Computed volume per atom and density across crystals that contain sulfur

We report the volume per atom and density of 11 crystals that contain sulfur. The values were obtained from PET-OMAD-S calculations in UPET. The mean atomic mass follows from the formula alone and does not come from the calculations.

| crystal | structure | volume per atom (Å³) | density (g/cm³) | mean atomic mass (u) |
|---|---|---|---|---|
| ZnCd2HgS4 | P3m1 | 23.450 | 5.479 | 77.38 |
| HfSn3S8 | R-3m | 22.847 | 4.792 | 65.92 |
| Pb4Se3S | Pmm2 | 27.785 | 8.201 | 137.22 |
| MgCdS2 | I-42d | 23.576 | 3.536 | 50.21 |
| MgSnPb4Se4S2 | P2/m | 25.800 | 7.250 | 112.65 |
| Cd3TeS2 | Cmc2_1 | 27.534 | 5.317 | 88.16 |
| GeAs2Te2S2 | I-4m2 | 23.964 | 5.363 | 77.40 |
| W3S8 | Cmmm | 20.227 | 6.030 | 73.45 |
| Hg4Se3S | P3m1 | 27.915 | 7.966 | 133.92 |
| SnSO4 | Cmmm | 11.043 | 5.383 | 35.79 |
| ZnS | P6_222 | 17.336 | 4.667 | 48.72 |

The density is highest for Pb4Se3S and lowest for MgCdS2. There is a tendency for the density to be higher where the mean atomic mass is higher. A departure from this pattern appears for HfSn3S8 and SnSO4. The mean atomic mass is higher for HfSn3S8 (65.92 u) than for SnSO4 (35.79 u), yet the density is lower for HfSn3S8 (4.792 g/cm³) than for SnSO4 (5.383 g/cm³). The atoms of HfSn3S8 are heavier, yet HfSn3S8 is the less dense of the two. They take up more room, with a volume per atom of 22.847 Å³ against 11.043 Å³ for SnSO4. Since density is the mean atomic mass divided by the volume per atom, this accounts for the difference. The same kind of deviation occurs for Cd3TeS2 and W3S8. Cd3TeS2 shows the higher mean atomic mass of the two, 88.16 u compared with 73.45 u. Its density is still lower than that of W3S8, 5.317 g/cm³ compared with 6.030 g/cm³. Although Cd3TeS2 has heavier atoms than W3S8, its density is lower. The reason is the volume per atom, which is 27.534 Å³ for Cd3TeS2 and 20.227 Å³ for W3S8. Density is mean atomic mass over this volume, so the larger volume outweighs the heavier atoms. Separating the 3 crystals that contain selenium from the rest gives mean density values of 7.806 g/cm³ and 5.071 g/cm³, respectively.

These calculations do not establish that every crystal considered here can be made. Some are known only on paper.